Listed below are 12 crystals that contain indium with their mean nearest-neighbour distance, minimum optical phonon frequency, formation energy and maximum zone-centre phonon frequency without LO shift. All values were calculated with MACE-MPA-0 in MACE.

| crystal | mean nearest-neighbour distance (Å) | min. optical phonon at Γ (cm⁻¹) | formation energy (eV/atom) | max. phonon at Γ, no LO shift (cm⁻¹) |
|---|---|---|---|---|
| AlGa4InN6 (Cm) | 1.9550 | 103 | -0.5679 | 688.7 |
| ScAlGaInO6 (R3) | 1.9612 | 146 | -2.5926 | 645.6 |
| Sc3InO6 (Cm) | 2.0608 | 66 | -3.1364 | 630.0 |
| Y2GaInN4 (Pm) | 2.1227 | 76 | -0.8235 | 581.6 |
| TiInO3 (cubic perovskite) | 2.1324 | -141 | -2.2042 | 465.2 |
| ScInCdO4 (R3m) | 2.1388 | 56 | -2.2135 | 540.4 |
| La2InRuO6 (I4/m) | 2.1398 | -166 | -2.3832 | 629.8 |
| In3AsN2 (I-4m2) | 2.2930 | 59 | 0.0777 | 445.1 |
| InCd2PO2 (I4/mmm) | 2.3330 | -118 | -0.5540 | 417.9 |
| In7As2P5 (R3m) | 2.5999 | 27 | -0.2311 | 325.1 |
| AlGaIn2Sb4 (P-4m2) | 2.7392 | 43 | -0.1349 | 282.3 |
| NaIn2 (I4/mmm) | 3.3162 | 57 | -0.1142 | 131.8 |

The highest formation energy in the table is found for In3AsN2 (0.0777 eV/atom), and the lowest for Sc3InO6 (-3.1364 eV/atom). Where the formation energy is higher, the maximum zone-centre phonon frequency without LO shift is mostly lower. An exception is seen with AlGa4InN6 and ScInCdO4: AlGa4InN6 has the higher formation energy (-0.5679 eV/atom against -2.2135 eV/atom), yet its maximum zone-centre phonon frequency without LO shift (688.7 cm⁻¹) is higher than that of ScInCdO4 (540.4 cm⁻¹).

In the table of phonon frequencies, a negative value should be read as an imaginary frequency. Where one appears, the structure is not stable in the form that was computed. It should be kept in mind that these calculations do not establish whether every crystal listed can be made. Some are known only on paper.